So far, 15 crystals that contain sulfur have been calculated with MACE-MPA-0 in MACE, and their elastic constant C44, elastic constant C12 and Young's modulus are listed in the table.

```
crystal            C44 (GPa)  C12 (GPa)  Young's modulus (GPa)
Rb4SeS4 (P-43m)            6       6.93                   17.9
Hg3Te2S (I-4m2)           21      19.46                   39.0
Sc3S2 (R-3m)              55      32.28                  124.0
Hg6TeSe3S2 (P3m1)         11      33.63                   35.6
GeSnS2 (R-3m)             41      39.56                   68.4
Zn2HgS3 (P3m1)            20      39.84                   61.2
Hg6SeS5 (P3m1)            12      39.90                   39.1
Be2CdHgS4 (P3m1)          22      42.69                   63.5
Cd6SeS5 (P3m1)            12      43.35                   38.4
MgCd3S4 (P3m1)            13      46.25                   40.0
ScGaAg2S4 (I-42m)         19      56.80                   35.6
KLaRu2S6 (P4/mmm)          6      68.16                   36.3
GeSnS2 (P4/mmm)           14      71.51                   69.2
Fe2HgS4 (spinel)          39      85.64                   59.5
Ni3SO6 (R3)               82     171.48                  253.7
```

Among these crystals, Ni3SO6 has the highest Young's modulus (253.7 GPa) and Rb4SeS4 the lowest (17.9 GPa). As a rule, a higher elastic constant C44 goes along with a higher Young's modulus in this table. Against this trend, Fe2HgS4 has a higher elastic constant C44 than GeSnS2 (P4/mmm) (39 GPa and 14 GPa), but its Young's modulus of 59.5 GPa is lower than the 69.2 GPa of GeSnS2 (P4/mmm). ScGaAg2S4 and Hg6SeS5 also go against the tendency. Although the elastic constant C44 of ScGaAg2S4 is higher (19 GPa against 12 GPa), its Young's modulus of 35.6 GPa is lower than the 39.1 GPa found for Hg6SeS5.